# Record of band gaps for crystals that contain niobium

For 7 crystals that contain niobium, the band gaps were calculated with PBE0@PBE using GPAW. The results are tabulated below. Structures used here came from an earlier relaxation with PBEsol. Mean atomic mass was not a result of the runs. It was worked out from each formula.

```
crystal             band gap (eV)  mean atomic mass (u)
KNbO3 (P4mm)                  4.2                 36.00
Nb2O5 (Pmmn)                  4.8                 37.97
Li2TaNbO6 (Amm2)              6.1                 38.37
NbNO (I4_1md)                 3.0                 40.97
Y2TaNbO8 (P1)                 5.4                 48.30
LaNbO4 (C2/c)                 6.3                 49.30
NbInPb2O6 (P4/mmm)            3.4                 71.81
```

The band gap ranged from 3.0 eV for NbNO up to 6.3 eV for LaNbO4. Comparing the mean atomic mass with the band gap gave no clear pattern for this set.